The table covers 16 crystals of two elements. Its columns give the entropy at 298 K and shear modulus, as calculated with PBEsol in VASP 6.6.1.

<table>
<tr><th>crystal</th><th>structure</th><th>entropy at 298 K (J/(K·mol of atoms))</th><th>shear modulus (GPa)</th></tr>
<tr><td>RbBr</td><td>rock salt</td><td>54.09</td><td>7</td></tr>
<tr><td>K3Bi</td><td>P6_3/mmc</td><td>53.77</td><td>6</td></tr>
<tr><td>BaCl2</td><td>Pnma</td><td>41.55</td><td>13</td></tr>
<tr><td>YTe</td><td>WC type</td><td>41.35</td><td>38</td></tr>
<tr><td>CaIr2</td><td>cubic Laves</td><td>39.29</td><td>69</td></tr>
<tr><td>CuSe2</td><td>Pa-3</td><td>38.71</td><td>31</td></tr>
<tr><td>RhSn</td><td>NiAs type</td><td>38.01</td><td>46</td></tr>
<tr><td>InP</td><td>P4_2/mnm</td><td>32.94</td><td>21</td></tr>
<tr><td>VPd2</td><td>Immm</td><td>31.96</td><td>92</td></tr>
<tr><td>TiMo</td><td>Cmmm</td><td>30.32</td><td>46</td></tr>
<tr><td>LiCu3</td><td>Cu3Au type</td><td>28.42</td><td>44</td></tr>
<tr><td>NbMo2</td><td>I4/mmm</td><td>28.13</td><td>105</td></tr>
<tr><td>SiGe2</td><td>I4_1/amd</td><td>27.84</td><td>55</td></tr>
<tr><td>TiSe</td><td>WC type</td><td>26.05</td><td>90</td></tr>
<tr><td>OsS2</td><td>Pnnm</td><td>20.50</td><td>128</td></tr>
<tr><td>ZrO2</td><td>P4_2/nmc</td><td>18.30</td><td>77</td></tr>
</table>

Crystals with a higher shear modulus mostly have a lower entropy at 298 K. The tendency does not hold for CaIr2 and LiCu3. The shear modulus of CaIr2 is higher: 69 GPa against 44 GPa. But its entropy at 298 K is higher: 39.29 J/(K·mol of atoms) against 28.42 J/(K·mol of atoms). An additional exception involves VPd2 and SiGe2. VPd2 has a higher shear modulus, with 92 GPa against 55 GPa for SiGe2. Its entropy at 298 K of 31.96 J/(K·mol of atoms) is nevertheless higher than the 27.84 J/(K·mol of atoms) of SiGe2. Of the crystals in the table, OsS2 has the highest shear modulus, at 128 GPa. K3Bi has the lowest, at 6 GPa.